Comparing electron affinity and ionisation energy in sheets that contain germanium

We calculated the electron affinity and ionisation energy of 16 sheets that contain germanium with rVV10, using VASP 6.6.1. The results are shown in the table below.

| crystal | form | electron affinity (eV) | ionisation energy (eV) |
|---|---|---|---|
| GeSnF4 | 2 layers | 2.64 | 6.428 |
| GeSe | single layer | 3.56 | 4.776 |
| GeS | 2 layers | 3.56 | 5.128 |
| Ge2SeS | 2 layers | 3.67 | 4.905 |
| HfTiGe2Te8 | single layer | 4.34 | 4.796 |
| GeSnI2Br2 | 3 layers | 4.45 | 6.032 |
| GeBi2Te4 | 2 layers | 4.46 | 5.050 |
| Ge2BrN | 2 layers | 4.61 | 5.646 |
| GeSbTe3 | 2 layers | 4.68 | 4.959 |
| Cr2SiGeTe6 | single layer | 4.69 | 5.090 |
| Cr2SiGeSe6 | single layer | 4.88 | 5.748 |
| GeBiTe3 | 4 layers | 4.90 | 5.080 |
| InGeTe3 | 2 layers | 4.92 | 5.372 |
| Sc2Ge2Se5 | 2 layers | 5.05 | 5.971 |
| GeSnSb4Se8 | 2 layers | 5.08 | 5.324 |
| Al2Ge2Se5 | single layer | 5.26 | 5.475 |

It is natural to ask whether the ionisation energy and the electron affinity are linked. For the crystals in this table, there is no clear sign that they are.